Collected here are 12 crystals that contain germanium together with their transverse speed of sound, minimum optical phonon frequency and shear modulus, as calculated in UPET with PET-MAD-S 1.6+D3(BJ).

| crystal | transverse speed of sound (km/s) | min. optical phonon at Γ (cm⁻¹) | shear modulus (GPa) |
|---|---|---|---|
| Si3Ge3N8 (R3) | 5.28 | 176.4 | 133.4 |
| SrLi2HfGe2 (P-62m) | 2.77 | 80.3 | 45.7 |
| Si3Ge3N8 (C2) | 5.27 | 182.9 | 133.1 |
| Mg2GeSnN4 (Pc) | 4.00 | 133.9 | 77.1 |
| Si4GeSnN8 (Pm) | 4.61 | 91.9 | 91.0 |
| SiGeSn2O8 (Cmmm) | 4.51 | 132.7 | 128.9 |
| SiGe5N8 (F-43m) | 5.49 | 155.0 | 189.4 |
| BaScGeH (P-6m2) | 2.62 | 46.2 | 32.4 |
| ZrPtGe (half-Heusler) | 2.31 | 184.0 | 54.8 |
| Ru2SiGe (P2_1) | 2.79 | 117.3 | 72.6 |
| Si2Ge2SnC (P3m1) | 3.39 | 70.4 | 55.1 |
| MgGeN2 (P3m1) | 4.38 | 170.0 | 84.5 |

Crystals with a higher transverse speed of sound tend to have a higher shear modulus as well. One exception is SrLi2HfGe2, which has a higher transverse speed of sound than ZrPtGe (2.77 km/s against 2.31 km/s) but a lower shear modulus (45.7 GPa against 54.8 GPa). Among the crystals, 7 contain silicon. Their shear modulus averages 114.8 GPa, while that of the others averages 58.9 GPa.